# Table of density of states near the Fermi level and work function for films that contain germanium

This exercise uses calculated data for 20 films that contain germanium. The table gives density of states near the Fermi level and work function, obtained with PBEsol in SIESTA 5.4.2. The geometries used here come from an earlier relaxation with PBE.

```
crystal          crystal structure              film  DOS within 0.2 eV of the Fermi level (states/eV per atom)  work function (eV)
MnCoGe(11-20)             P6_3/mmc             8.2 Å                                                        0.9               4.550
LaMn2Ge2(101)               I4/mmm            11.4 Å                                                        0.8               4.357
FeGe(001)                    P2_13             7.0 Å                                                        0.8               4.376
TiCuGe(100)                   Cmcm             7.5 Å                                                        0.8               3.918
CoGe(100)                     C2/m            11.6 Å                                                        0.8               4.284
TiGe2(001)                    Fddd            11.0 Å                                                        0.8               4.016
NiPtGe(100)                  I-4m2             7.7 Å                                                        0.7               4.790
Ni2SiGe(010)                P2_1/m             3.4 Å                                                        0.6               4.516
NiPtGe2(010)                Pmc2_1             6.1 Å                                                        0.6               4.691
W2MoSi3Ge3(010)                 Cm             9.3 Å                                                        0.6               4.373
NiGe(001)                     Pnma             8.8 Å                                                        0.5               4.434
Pt4SiGe(010)                  C2/m             4.0 Å                                                        0.5               5.194
Ge3Sn4(001)                   C2/m            18.5 Å                                                        0.5               4.130
Pt2SiGe(010)                P2_1/m             7.4 Å                                                        0.4               4.695
GePb2C(10-10)               P6_3mc            10.7 Å                                                        0.4               4.261
GeSnC2(11-20)                  R3m             3.4 Å                                                        0.4               4.116
LiGe(110)                   I4_1/a             3.5 Å                                                        0.3               3.348
NiPdSiGe(110)                 Pmm2             9.4 Å                                                        0.3               4.668
Pd2SiGe(100)                  Pmma             4.9 Å                                                        0.2               4.767
GeSn(100)                     Pmm2  15.3 Å, H-capped                                                        0.0               4.265
```

Plotting the density of states near the Fermi level against the work function would give a scattered picture. In this table the two show no clear connection. Of all the crystals, Pt4SiGe(010) has the largest work function, with 5.194 eV. At the other end stands LiGe(110), with 3.348 eV. Split the table into two groups. The 4 crystals that contain platinum have a mean work function of 4.843 eV. The others have a mean of 4.274 eV. The work function hardly separates CoGe(100) from GePb2C(10-10): 4.284 eV against 4.261 eV. The density of states near the Fermi level separates them clearly: 0.8 states/eV per atom against 0.4 states/eV per atom.